# Crystals of three elements and their calculated density of states near the Fermi level, Fermi velocity and volume per atom

Below are the density of states near the Fermi level, Fermi velocity and volume per atom of 13 crystals of three elements. They were calculated with HSEsol. The program was the unnamed code. The mean atomic mass is fixed by the composition. It was not calculated.

| crystal | structure | mean atomic mass (u) | DOS within 0.2 eV of the Fermi level (states/eV per atom) | mean Fermi velocity (×10⁵ m/s) | volume per atom (Å³) |
|---|---|---|---|---|---|
| BaNiIr2 | R3m | 145.12 | 0.565 | 1.21 | 21.7 |
| NiRuSi2 | P4mm | 53.98 | 0.210 | 4.03 | 11.9 |
| BaZn2Ni | R3m | 81.70 | 0.547 | 5.35 | 22.2 |
| MgScCu2 | Heusler | 49.09 | 0.543 | 6.13 | 15.9 |
| BaNiCu2 | R3m | 80.78 | 0.397 | 6.42 | 20.1 |
| MgScAg2 | Heusler | 71.25 | 0.523 | 6.69 | 18.6 |
| NiIrSi2 | Pmm2 | 76.77 | 0.206 | 7.13 | 12.2 |
| PdPtSi | half-Heusler | 109.86 | 0.370 | 7.55 | 14.9 |
| NiPdSi2 | Pmm2 | 55.32 | 0.210 | 7.94 | 12.4 |
| MgScZn2 | Heusler | 50.01 | 0.299 | 8.62 | 17.3 |
| MgScAu2 | Heusler | 115.80 | 0.402 | 9.10 | 18.0 |
| PtRhSi | half-Heusler | 108.69 | 0.255 | 11.34 | 14.3 |
| LiInSn | half-Heusler | 80.16 | 0.376 | 12.61 | 21.9 |

In most cases, the crystal with the larger volume per atom also has the higher density of states near the Fermi level. Compare LiInSn with MgScCu2. The volume per atom is larger for LiInSn (21.9 Å³ against 15.9 Å³). The density of states near the Fermi level is lower for LiInSn (0.376 states/eV per atom against 0.543 states/eV per atom). This runs against the tendency. Among these crystals, the density of states near the Fermi level is highest for BaNiIr2 (0.565 states/eV per atom). It is lowest for NiIrSi2 (0.206 states/eV per atom).